## The density, formation energy and mean nearest-neighbour distance of crystals of space group Fmmm

Below are the density, formation energy and mean nearest-neighbour distance of 11 crystals of space group Fmmm. All values come from calculations with PBE in VASP. The calculations say nothing about whether all of these crystals can be made. Some of them have so far only been described on paper.

<table>
<tr><th>crystal</th><th>density (g/cm³)</th><th>formation energy (eV/atom)</th><th>mean nearest-neighbour distance (Å)</th></tr>
<tr><td>Hf2Nb3</td><td>10.8</td><td>0.099</td><td>2.835</td></tr>
<tr><td>VRe4</td><td>18.0</td><td>0.075</td><td>2.626</td></tr>
<tr><td>Fe2Co</td><td>8.2</td><td>-0.017</td><td>2.449</td></tr>
<tr><td>NbMo2</td><td>9.6</td><td>-0.074</td><td>2.730</td></tr>
<tr><td>NbFeB</td><td>7.7</td><td>-0.172</td><td>2.308</td></tr>
<tr><td>Ti2VSi6</td><td>4.2</td><td>-0.370</td><td>2.599</td></tr>
<tr><td>VMo2Si6</td><td>5.7</td><td>-0.463</td><td>2.589</td></tr>
<tr><td>Zr2Hf2Ni7Ge6</td><td>9.2</td><td>-0.606</td><td>2.542</td></tr>
<tr><td>TiTaN2O</td><td>7.8</td><td>-1.234</td><td>2.031</td></tr>
<tr><td>HfSiGe2Sn4O16</td><td>6.6</td><td>-1.907</td><td>1.954</td></tr>
<tr><td>Ba2CrCuF8</td><td>4.3</td><td>-2.909</td><td>2.075</td></tr>
</table>

With 18.0 g/cm³, the density of VRe4 is the highest in the table. The density of Ti2VSi6, 4.2 g/cm³, is the lowest. On the whole, the formation energy and the density rise together: where the formation energy is higher, the density is mostly higher too. Compare NbFeB with Zr2Hf2Ni7Ge6: the formation energy is higher for NbFeB (-0.172 eV/atom) than for Zr2Hf2Ni7Ge6 (-0.606 eV/atom), while the density of NbFeB (7.7 g/cm³) is lower than that of Zr2Hf2Ni7Ge6 (9.2 g/cm³). This is an exception to the tendency. The comparison of Ti2VSi6 with TiTaN2O shows the same kind of departure. Although Ti2VSi6 has a higher formation energy than TiTaN2O (-0.370 eV/atom versus -1.234 eV/atom), its density is lower, 4.2 g/cm³ as opposed to 7.8 g/cm³. The 3 crystals that contain silicon have a mean density of 5.5 g/cm³. For the others, the mean is 9.4 g/cm³.